We calculated the distance to the site's neighbours and substitution energy of 8 gallium-doped crystals with PET-OMAD-S in UPET, and the table summarizes the results.

```
crystal    crystal structure                                                                 defect  mean distance to neighbours (Å)  substitution energy (eV)
Zr4AlCdC2              P-6m2  Ga-doped, −0.75% biaxial strain in the (0001) plane, cell of 32 atoms                            3.150                     -0.35
LiPdPt6               P4/mmm                                             Ga-doped, cell of 32 atoms                            2.725                     -0.24
CoGe                   P2_13                                             Ga-doped, cell of 32 atoms                            2.630                     -0.15
TiTaSi4                 Amm2                                             Ga-doped, cell of 30 atoms                            2.618                      0.14
Si                      Ia-3                                             Ga-doped, cell of 32 atoms                            2.409                      0.25
CdTe             zinc blende                                             Ga-doped, cell of 32 atoms                            2.668                      0.48
LiInMo3O8               P3m1                                             Ga-doped, cell of 26 atoms                            1.986                      1.67
NbC              zinc blende                                             Ga-doped, cell of 32 atoms                            2.057                      1.70
```

The substitution energy is highest for Ga-doped NbC (1.70 eV) and lowest for Ga-doped Zr4AlCdC2 (-0.35 eV). The substitution energy and the distance to the site's neighbours tend to move in opposite directions here: a higher substitution energy usually comes with a smaller distance to the site's neighbours. Ga-doped CdTe and Ga-doped TiTaSi4 go against this trend. Ga-doped CdTe has the higher substitution energy of the two (0.48 eV against 0.14 eV), yet its distance to the site's neighbours (2.668 Å) is larger than that of Ga-doped TiTaSi4 (2.618 Å).

For the defects, two points apply: they are neutral, and their energies are for atoms exchanged with the pure elements.